The table gives substitution energy and distance to the site's neighbours for 10 lead-doped crystals that contain selenium, calculated with PBEsol in VASP 6.6.1.

| crystal | crystal structure | defect | substitution energy (eV) | mean distance to neighbours (Å) |
|---|---|---|---|---|
| LaCuSeO | P4/nmm | Pb-doped, cell of 32 atoms | 5.62 | 2.415 |
| GeSb2Te3Se | – | Pb-doped, sheet, cell of 28 atoms | -0.08 | 3.137 |
| GaInSeS | – | Pb-doped, sheet, cell of 36 atoms | 1.41 | 2.712 |
| InAgSe2 | R-3m | Pb-doped, cell of 28 atoms | 0.09 | 2.976 |
| GaInCu2Se4 | I-4 | Pb-doped, cell of 32 atoms | 1.49 | 2.871 |
| Bi2SbSe3 | P-3m1 | Pb-doped, cell of 24 atoms | -0.70 | 3.071 |
| Ga3AgAs2Se2 | P-4m2 | Pb-doped, cell of 32 atoms | 1.36 | 2.761 |
| Cu2ZnSnSe4 | I-42m | Pb-doped, cell of 32 atoms | 1.06 | 2.859 |
| NaInSe2 | R-3m | Pb-doped, cell of 28 atoms | 0.98 | 2.903 |
| Cr2CdSe4 | spinel | Pb-doped, cell of 28 atoms | 0.76 | 2.852 |

The lowest substitution energy is that of Pb-doped Bi2SbSe3, -0.70 eV. The highest is that of Pb-doped LaCuSeO, 5.62 eV. As a rule, though with exceptions, a crystal with a larger distance to the site's neighbours here has a lower substitution energy.

Pb-doped GaInCu2Se4 goes against this. Its distance to the site's neighbours is larger than that of Pb-doped Ga3AgAs2Se2 (2.871 Å against 2.761 Å), yet its substitution energy is higher (1.49 eV against 1.36 eV). Mean substitution energy: 2.72 eV for the 3 crystals that contain copper, 0.55 eV for the rest. Only neutral defects are considered. Atoms added or removed are exchanged with the pure elements.